A table of mean nearest-neighbour distance and Fermi velocity for crystals that contain rhenium

This table shows the mean nearest-neighbour distance and Fermi velocity of 8 crystals that contain rhenium. None of the values is measured: all were calculated in VASP 6.6.1 with r2SCAN.

<table>
<tr><th>crystal</th><th>structure</th><th>mean nearest-neighbour distance (Å)</th><th>mean Fermi velocity (×10⁵ m/s)</th></tr>
<tr><td>ZnAgRe2</td><td>P4/mmm</td><td>2.6108</td><td>5.481</td></tr>
<tr><td>ReW3</td><td>R-3m</td><td>2.7172</td><td>6.937</td></tr>
<tr><td>ReW3</td><td>P4/mmm</td><td>2.7301</td><td>5.748</td></tr>
<tr><td>ReW</td><td>Cmmm</td><td>2.6979</td><td>7.432</td></tr>
<tr><td>VRe</td><td>CsCl type</td><td>2.6180</td><td>5.245</td></tr>
<tr><td>Cr3Re</td><td>P4/mmm</td><td>2.5140</td><td>3.783</td></tr>
<tr><td>TiRe</td><td>CsCl type</td><td>2.6878</td><td>6.050</td></tr>
<tr><td>NbRe3</td><td>Cmmm</td><td>2.6887</td><td>5.463</td></tr>
</table>

If we compare the mean nearest-neighbour distance with the Fermi velocity, we see a general tendency for a larger mean nearest-neighbour distance to come with a higher Fermi velocity. We should not read too much into this tendency. For ReW3 (P4/mmm) the mean nearest-neighbour distance is 2.7301 Å and for ReW it is 2.6979 Å, so ReW3 (P4/mmm) has the larger mean nearest-neighbour distance. Its Fermi velocity, however, is lower, at 5.748 ×10⁵ m/s against 7.432 ×10⁵ m/s. The Fermi velocity ranges from 3.783 ×10⁵ m/s for Cr3Re to 7.432 ×10⁵ m/s for ReW. The 3 crystals that contain tungsten have a mean Fermi velocity of 6.706 ×10⁵ m/s, while the others average 5.204 ×10⁵ m/s.